Calculated density and volume per atom of crystals that contain silicon

For 14 crystals that contain silicon, this entry gives density and volume per atom as obtained from PBEsol+D3(BJ) calculations in GPAW. Only the formula is needed for the mean atomic mass, which is therefore not a result of the calculations.

```
crystal	structure	density (g/cm³)	mean atomic mass (u)	volume per atom (Å³)
Ni3Si	Cu3Au type	8.30	51.0	10.2
NiSi2	fluorite	4.98	38.3	12.8
FeSi2	P4/mmm	5.15	37.3	12.0
SiO2	R32	2.07	20.0	16.1
SiO2	P6_422	2.39	20.0	13.9
BaSi2	CdI2 type	4.52	64.5	23.7
SiC	wurtzite	3.25	20.0	10.2
SiO2	rutile	4.24	20.0	7.8
TiSi	Cmmm	4.67	38.0	13.5
Zr2AlSi	Amm2	5.57	59.4	17.7
MgSi	P4/mmm	2.69	26.2	16.2
Mn3Si	Fm-3m	7.55	48.2	10.6
Mo3Si	Pm-3n	9.36	79.0	14.0
RuSi	CsCl type	8.88	64.6	12.1
```

Between SiO2 (R32), at 2.07 g/cm³, and Mo3Si, at 9.36 g/cm³, lie all other densities of the table. In most cases, a crystal whose mean atomic mass is higher also has a higher density.

BaSi2 runs against this tendency: its mean atomic mass of 64.5 u is higher than that of FeSi2 (37.3 u), yet its density, 4.52 g/cm³, is lower than the 5.15 g/cm³ of FeSi2. Although the atoms of BaSi2 are heavier, it is the less dense of the two because they take up more room: 23.7 Å³ per atom against 12.0 Å³ for FeSi2. Density is the mean atomic mass divided by the volume per atom, so the larger volume outweighs the extra mass. Also at odds with the tendency is MgSi relative to SiO2 (rutile). Its mean atomic mass (26.2 u) is higher than that of SiO2 (rutile) (20.0 u), and still its density (2.69 g/cm³) is lower than the value for SiO2 (rutile) (4.24 g/cm³). That MgSi is less dense than SiO2 (rutile) while having heavier atoms follows from the volumes. Each atom of MgSi takes up 16.2 Å³, each atom of SiO2 (rutile) 7.8 Å³, and density is the mean atomic mass divided by this volume. Split by whether they contain oxygen, the crystals give mean densities of 2.90 g/cm³ for the 3 that do and 5.90 g/cm³ for the others. BaSi2 and RuSi have nearly the same mean atomic mass, 64.5 u and 64.6 u, but clearly different densities, 4.52 g/cm³ and 8.88 g/cm³.